## Computed density, density of states near the Fermi level and lattice parameter a of crystals of space group P4/mmm that contain platinum

This table collects calculated values of density, density of states near the Fermi level and lattice parameter a for 6 crystals of space group P4/mmm that contain platinum. The calculations used optB86b-vdW as implemented in VASP. Unlike the other columns, the mean atomic mass requires no calculation beyond the formula.

```
crystal   density (g/cm³)  mean atomic mass (u)  DOS within 0.2 eV of the Fermi level (states/eV per atom)  a (Å)
Fe2PdPt             12.65                 103.3                                                      0.640   3.82
NiCu2Pt             12.75                  95.2                                                      1.297   3.65
Al2CuPt3            13.74                 117.1                                                      0.296   3.17
NiPt2Sn             15.40                 141.9                                                      0.408   3.95
FeNiPt2             15.55                 126.2                                                      0.905   3.84
MnFePt6             17.98                 160.2                                                      0.886   3.90
```

The lattice parameter a is largest for NiPt2Sn (3.95 Å). It is smallest for Al2CuPt3 (3.17 Å). On the whole, the crystals with the higher mean atomic mass are also those with the larger lattice parameter a. One exception is Al2CuPt3. Its mean atomic mass of 117.1 u exceeds the 103.3 u of Fe2PdPt, but its lattice parameter a (3.17 Å) is smaller than that of Fe2PdPt (3.82 Å). The 3 crystals that contain iron have a mean lattice parameter a of 3.85 Å. The others average 3.59 Å.